### Crystals of four elements compared by Debye temperature, elastic constant C12, elastic constant C44 and volume per atom

Here are 11 crystals of four elements. Their Debye temperature, elastic constant C12, elastic constant C44 and volume per atom were calculated with SevenNet-l3i5 in SevenNet 0.13.0.

| crystal | elastic Debye temperature (K) | C12 (GPa) | C44 (GPa) | volume per atom (Å³) |
|---|---|---|---|---|
| TaNb2CN2 (P-6m2) | 578.24 | 217 | 137.8 | 11.3 |
| HfTaNbC3 (I4mm) | 549.54 | 235 | 130.4 | 11.8 |
| ScZrTaO6 (P4_2nm) | 543.87 | 172 | 83.3 | 12.5 |
| BaCaZr2O6 (P4/mmm) | 505.76 | 80 | 44.7 | 14.9 |
| Ta2Nb2CN3 (P-6m2) | 488.83 | 213 | 143.2 | 11.2 |
| Sc3AlCd2O8 (R-3m) | 484.64 | 116 | 48.1 | 12.7 |
| Hf2TiNbN4 (I-4m2) | 473.44 | 196 | 76.3 | 11.1 |
| Zn4AlInO7 (P6_3/mmc) | 438.26 | 119 | 44.1 | 12.0 |
| CaHfO2F2 (R3m) | 432.88 | 105 | 73.5 | 12.5 |
| AlInBiAs (R3m) | 171.08 | 29 | 12.6 | 31.9 |
| Cs2TiI3Br3 (R3m) | 81.98 | 5 | 3.0 | 42.0 |

A higher elastic constant C12 usually goes with a higher elastic constant C44. Compare HfTaNbC3 and Ta2Nb2CN3: the elastic constant C12 of HfTaNbC3 is higher (235 GPa against 213 GPa), while its elastic constant C44 is lower (130.4 GPa against 143.2 GPa).